# Calculated mean nearest-neighbour distance, formation energy and lattice parameter c for crystals of space group Pca2_1

Below you will find 7 crystals of space group Pca2_1. Their mean nearest-neighbour distance, formation energy and lattice parameter c were calculated with MACE-MPA-0, and MACE was the program used. Keep in mind that the mean atomic mass needs no calculation of this kind, since the formula already fixes it.

```
crystal  mean nearest-neighbour distance (Å)  formation energy (eV/atom)  c (Å)  mean atomic mass (u)
TiS2                                    2.40                      -1.096  5.766                  37.3
ZrS2                                    2.53                      -1.399  6.183                  51.8
HfO2                                    2.08                      -3.709  5.087                  70.2
HfS2                                    2.50                      -1.402  6.126                  80.9
ZrSe2                                   2.69                      -1.169  6.447                  83.1
PdPtSe4                                 2.54                      -0.250  6.235                 102.9
HfSe2                                   2.65                      -1.115  6.441                 112.1
```

For these crystals, ranking by lattice parameter c and ranking by mean nearest-neighbour distance give the same list, with no exceptions. A quick scan shows that the lattice parameter c ranges from 5.087 Å for HfO2 up to 6.447 Å for ZrSe2.